# Results for electronic permittivity, lattice parameter b, lattice parameter c and heat capacity at 300 K of crystals of space group Cmc2_1

For 9 crystals of space group Cmc2_1, the electronic permittivity, lattice parameter b, lattice parameter c and heat capacity at 300 K were calculated with PBEsol using VASP, and the values are given below.

| crystal | electronic relative permittivity | b (Å) | c (Å) | isobaric heat capacity at 300 K (J/(K·mol of atoms)) |
|---|---|---|---|---|
| Al2O3 | 2.6 | 5.530 | 4.942 | 16 |
| Li2SiO3 | 2.7 | 5.382 | 4.666 | 17 |
| Si2N2O | 3.4 | 5.521 | 4.868 | 14 |
| AlB2N3 | 4.8 | 4.752 | 4.383 | 11 |
| Cu2SiO3 | 4.8 | 5.184 | 5.021 | 18 |
| Si2P2O | 8.0 | 6.185 | 5.802 | 19 |
| Al3P2N | 8.1 | 6.203 | 5.805 | 19 |
| Si2As2O | 9.2 | 6.313 | 6.018 | 20 |
| Al3As2N | 9.3 | 6.349 | 5.943 | 20 |

Where the lattice parameter c is larger, the heat capacity at 300 K is mostly higher too. One exception is given by Al2O3, whose lattice parameter c (4.942 Å) is larger than that of Li2SiO3 (4.666 Å) while its heat capacity at 300 K (16 J/(K·mol of atoms)) is lower than that of Li2SiO3 (17 J/(K·mol of atoms)). The heat capacity at 300 K is seen to rise at every step of the series Si2N2O 14 J/(K·mol of atoms), Si2P2O 19 J/(K·mol of atoms), Si2As2O 20 J/(K·mol of atoms), in which a single element is replaced by the next one down its group.